**Table of electron affinity and band gap for films that contain tellurium**

Each of the 13 films that contain tellurium in the table was calculated with PBEsol in VASP 6.6.1, and the rows give the resulting electron affinity and band gap.

| crystal | crystal structure | film | electron affinity (eV) | band gap (eV) |
|---|---|---|---|---|
| Mg2Zn3Te5(010) | R3m | 8.7 Å | 3.349 | 2.177 |
| MgCd3Te4(11-20) | R3m | 6.9 Å | 3.654 | 1.706 |
| Mg5Zn10Te9S6(100) | – | 11 Å, S at the surface | 4.061 | 1.339 |
| CdTe(110) | zinc blende | 6.9 Å | 3.719 | 1.520 |
| In2TeS(100) | Pmn2_1 | 6.3 Å | 4.785 | 0.199 |
| InTlTe2(101) | I4/mcm | 5.4 Å | 4.033 | 0.889 |
| Lu2Tl5Bi3Te10(11-20) | – | 11 Å, Lu at the surface | 4.043 | 0.432 |
| Zn2TeSe(11-20) | P3m1 | 10.3 Å | 3.719 | 1.643 |
| HfPtSn2Te8(110) | – | 11 Å, Hf at the surface | 4.603 | 0.302 |
| Mg3HgTe2S2(11-20) | P3m1 | 10.8 Å | 3.715 | 1.533 |
| Cd5TeSeS3(11-20) | R3m | 8.5 Å | 4.243 | 1.413 |
| Ge4Te2SeS(010) | Cm | 6.0 Å | 4.269 | 0.551 |
| Ge4SnTe5(010) | Cm | 6.3 Å | 4.340 | 0.336 |

The largest band gap in this set belongs to Mg2Zn3Te5(010) (2.177 eV) and the smallest to In2TeS(100) (0.199 eV). Crystals with a larger electron affinity tend to have a smaller band gap. Cd5TeSeS3(11-20) and InTlTe2(101) go against this tendency: Cd5TeSeS3(11-20) has the larger electron affinity (4.243 eV against 4.033 eV), yet its band gap is larger, 1.413 eV against 0.889 eV. Mg5Zn10Te9S6(100) and Lu2Tl5Bi3Te10(11-20) sit almost level in electron affinity (4.061 eV and 4.043 eV), while their band gap values, 1.339 eV and 0.432 eV, are well apart.